# Results for crystals that contain gold: density and mean nearest-neighbour distance

Collected below are the density and mean nearest-neighbour distance of 9 crystals that contain gold, obtained from PBEsol calculations carried out with GPAW. Only the mean atomic mass is independent of the calculations. It is obtained from the formula of each crystal.

| crystal | mean atomic mass (u) | density (g/cm³) | mean nearest-neighbour distance (Å) |
|---|---|---|---|
| AuBi3 (Cu3Au type) | 206 | 12.728 | 3.362 |
| InAg9AuSn (Pm) | 117 | 11.066 | 2.886 |
| AuBi3 (P4/mmm) | 206 | 11.373 | 2.864 |
| K2AuSbCl6 (Fm-3m) | 61 | 3.518 | 2.835 |
| Mn2InAu (P4/mmm) | 105 | 10.773 | 2.735 |
| Cu2AuSn (F-43m) | 111 | 11.691 | 2.733 |
| ZnAu (Pmma) | 131 | 14.153 | 2.713 |
| LiAuTe4 (P2/c) | 119 | 7.217 | 2.698 |
| CuAuPdSn (P3m1) | 121 | 10.997 | 2.539 |

A higher mean atomic mass generally goes along with a higher density in this table. A comparison of CuAuPdSn with Cu2AuSn runs the other way. With 121 u against 111 u, the mean atomic mass of CuAuPdSn is higher, while its density, 10.997 g/cm³ against 11.691 g/cm³, is lower. CuAuPdSn is the less dense of the two, even though its atoms are heavier than those of Cu2AuSn. The cause lies in the space they occupy: the volume per atom is 18.3 Å³ for CuAuPdSn, against 15.7 Å³ for Cu2AuSn. Since density is mean atomic mass over volume per atom, the extra room more than offsets the extra mass. Of the crystals listed, ZnAu has the highest density, at 14.153 g/cm³, and K2AuSbCl6 the lowest, at 3.518 g/cm³.

These results do not settle whether every crystal in the list can be made, and some of them have been described only on paper.